We calculated the densities of 12 crystals that contain arsenic with PBE, using VASP, and the results are collected in the following table. Unlike the other columns, the mean atomic mass is determined by the formula alone and is not a result of the calculations.

| crystal | structure | mean atomic mass (u) | density (g/cm³) |
|---|---|---|---|
| As3P2 | P-3m1 | 57 | 4.81 |
| TaAs3 | I4_1/amd | 101 | 6.94 |
| AlB3As4 | Amm2 | 45 | 4.55 |
| AgAs | rock salt | 91 | 7.52 |
| B3As | ReO3 type | 27 | 2.45 |
| Ta3Au2AsO13 | P6/mmm | 64 | 6.33 |
| Li2GeAs2 | I4/mmm | 47 | 4.24 |
| AlB3As4 | I-42m | 45 | 4.61 |
| Sr3Zn2As4 | C2/m | 77 | 4.90 |
| Ga3AsN2 | P3m1 | 52 | 5.65 |
| Ca3As | Pm-3n | 49 | 2.68 |
| GaAsSe3 | P3m1 | 76 | 5.23 |

Crystals with a higher density tend to have a higher mean atomic mass as well. One departure from the trend involves AlB3As4 (I-42m) and Ca3As: AlB3As4 (I-42m) has the higher density of the two (4.61 g/cm³ versus 2.68 g/cm³) but the lower mean atomic mass (45 u versus 49 u). Each atom of Ca3As occupies more volume than in AlB3As4 (I-42m) (30.26 Å³ against 16.18 Å³). This is the whole reason why Ca3As is the less dense of the two despite its heavier atoms, since density is the mean atomic mass divided by the volume per atom.